Computed density, minimum optical phonon frequency and volume per atom of crystals that contain nitrogen

Calculations with r2SCAN in the unnamed plane-wave code gave the density, minimum optical phonon frequency and volume per atom shown here. The table contains 12 crystals that contain nitrogen. No calculation was needed for the mean atomic mass. The formula determines it.

```json
[
  {"crystal": "Hf2TiC2N (P-3m1)", "density (g/cm³)": 10.677, "min. optical phonon at Γ (cm⁻¹)": 101.86, "mean atomic mass (u)": 74, "volume per atom (Å³)": 11.480},
  {"crystal": "HfTi2CN2 (I4/mmm)", "density (g/cm³)": 8.236, "min. optical phonon at Γ (cm⁻¹)": 188.32, "mean atomic mass (u)": 52, "volume per atom (Å³)": 10.560},
  {"crystal": "HfGe2N4 (R3m)", "density (g/cm³)": 8.040, "min. optical phonon at Γ (cm⁻¹)": 93.34, "mean atomic mass (u)": 54, "volume per atom (Å³)": 11.206},
  {"crystal": "TaZn2N3 (Cmc2_1)", "density (g/cm³)": 7.780, "min. optical phonon at Γ (cm⁻¹)": 96.69, "mean atomic mass (u)": 59, "volume per atom (Å³)": 12.583},
  {"crystal": "TiNb2MoN4 (P3m1)", "density (g/cm³)": 7.729, "min. optical phonon at Γ (cm⁻¹)": 132.38, "mean atomic mass (u)": 48, "volume per atom (Å³)": 10.357},
  {"crystal": "GaInAsN (Pmc2_1)", "density (g/cm³)": 6.079, "min. optical phonon at Γ (cm⁻¹)": 68.21, "mean atomic mass (u)": 68, "volume per atom (Å³)": 18.675},
  {"crystal": "Al2In3SbN4 (Cm)", "density (g/cm³)": 5.902, "min. optical phonon at Γ (cm⁻¹)": 67.27, "mean atomic mass (u)": 58, "volume per atom (Å³)": 16.212},
  {"crystal": "Al2In4PN5 (P3m1)", "density (g/cm³)": 5.537, "min. optical phonon at Γ (cm⁻¹)": 42.66, "mean atomic mass (u)": 51, "volume per atom (Å³)": 15.351},
  {"crystal": "Mg2SbN3 (Cmc2_1)", "density (g/cm³)": 4.354, "min. optical phonon at Γ (cm⁻¹)": 139.38, "mean atomic mass (u)": 35, "volume per atom (Å³)": 13.502},
  {"crystal": "YAl2N3 (P3m1)", "density (g/cm³)": 3.997, "min. optical phonon at Γ (cm⁻¹)": 81.53, "mean atomic mass (u)": 31, "volume per atom (Å³)": 12.801},
  {"crystal": "ScAlN2 (P-6m2)", "density (g/cm³)": 3.548, "min. optical phonon at Γ (cm⁻¹)": -136.20, "mean atomic mass (u)": 25, "volume per atom (Å³)": 11.696},
  {"crystal": "Al3BN4 (Cmc2_1)", "density (g/cm³)": 3.346, "min. optical phonon at Γ (cm⁻¹)": 239.46, "mean atomic mass (u)": 18, "volume per atom (Å³)": 9.166}
]
```

The volume per atom mostly falls as the minimum optical phonon frequency rises. Crystals with a higher minimum optical phonon frequency usually show a smaller volume per atom. Against the trend, the volume per atom of Mg2SbN3 is larger than that of HfGe2N4, at 13.502 Å³ against 11.206 Å³. This holds although the minimum optical phonon frequency of Mg2SbN3 is higher, at 139.38 cm⁻¹ against 93.34 cm⁻¹.

Imaginary phonon frequencies are listed here as negative values. Where one occurs, the structure is not stable in this form.